Listed below are 9 crystals of space group P6_3/mmc that contain nitrogen with their minimum optical phonon frequency, elastic constant C13, Young's modulus and lattice parameter a, calculated in UPET 0.3.1 at the PET-OMat-S level.

| crystal | min. optical phonon at Γ (cm⁻¹) | C13 (GPa) | Young's modulus (GPa) | a (Å) |
|---|---|---|---|---|
| CrMoN2 | 106 | 198.9 | 480.8 | 2.770 |
| ZrWN2 | 82 | 179.9 | 446.9 | 2.944 |
| RuWN2 | 33 | 162.5 | 218.5 | 2.908 |
| NbVN2 | 126 | 161.3 | 551.2 | 2.840 |
| VCrN2 | 160 | 158.7 | 579.6 | 2.720 |
| YNbN2 | 113 | 117.4 | 369.9 | 3.206 |
| Zr4AlN3 | 47 | 102.2 | 267.9 | 3.254 |
| GaGeN2 | 54 | 69.4 | 173.1 | 3.172 |
| ScTi2N | 46 | 49.3 | 129.0 | 3.064 |

In the table, the Young's modulus of VCrN2 (579.6 GPa) is the highest, and that of ScTi2N (129.0 GPa) the lowest. As a tendency, the crystals with the higher Young's moduli also have the higher minimum optical phonon frequencies. Compared with YNbN2, CrMoN2 has a higher Young's modulus (480.8 GPa against 369.9 GPa) but a minimum optical phonon frequency that is lower (106 cm⁻¹ against 113 cm⁻¹). This pair runs against the tendency.